For 7 crystals of space group R-3, I computed the mean nearest-neighbour distance, band gap and density with the unnamed code at the r2SCAN level, and the results are collected in the following table. The mean atomic mass follows directly from the formula and does not depend on the calculations.

```
crystal        mean atomic mass (u)  mean nearest-neighbour distance (Å)  band gap (eV)  density (g/cm³)
CaPbO3                         59.1                                 2.18           1.98             6.78
GaInO3                         46.5                                 1.98           2.43             6.94
BaMo6S8                        64.6                                 2.46           0.00             5.36
Sr6Li2SbAsO12                  42.2                                 2.09           3.83             5.17
Y3Au4                         150.7                                 2.90           0.00            11.20
TiZnO3                         32.2                                 1.90           3.49             5.20
HfZnF6                         44.7                                 2.00           6.89             5.13
```

The mean nearest-neighbour distance ranges from 1.90 Å for TiZnO3 to 2.90 Å for Y3Au4. A higher mean atomic mass usually goes together with a larger mean nearest-neighbour distance in this table. The tendency does not hold for GaInO3 and Sr6Li2SbAsO12. The mean atomic mass is 46.5 u for GaInO3 and 42.2 u for Sr6Li2SbAsO12, so it is higher for GaInO3, whereas the mean nearest-neighbour distance of GaInO3 (1.98 Å) is smaller than that of Sr6Li2SbAsO12 (2.09 Å).